Table of formation energy and shear modulus for crystals that contain magnesium

For this exercise we computed the formation energy and shear modulus of 8 crystals that contain magnesium with PBEsol, using VASP 6.6.1, and collected the results in the following table. Keep in mind that the mean atomic mass needs no calculation at all: the formula alone determines it.

| crystal | structure | formation energy (eV/atom) | mean atomic mass (u) | shear modulus (GPa) |
|---|---|---|---|---|
| Li4Mg4BiAs3 | P-43m | -0.64 | 46.56 | 32.55 |
| Mg4SiPbO8 | F-43m | -2.40 | 32.89 | 67.67 |
| Mg3ZnSe4 | Pm-3m | -1.04 | 56.77 | 42.54 |
| Mg2PCl | P-6m2 | -0.95 | 28.76 | 18.47 |
| MgCd4Se4S | Imm2 | -0.71 | 82.19 | 15.57 |
| Mg3SnO | Pm-3m | -1.12 | 41.52 | 49.79 |
| MgZnCd3Te5 | R3m | -0.46 | 106.49 | 14.59 |
| Mg2CdAu | Heusler | -0.37 | 89.50 | 24.20 |

Crystals with a higher shear modulus tend to have a lower formation energy. Contrary to this tendency, Li4Mg4BiAs3 has a higher shear modulus than Mg2PCl (32.55 GPa against 18.47 GPa), while its formation energy is higher (-0.64 eV/atom against -0.95 eV/atom).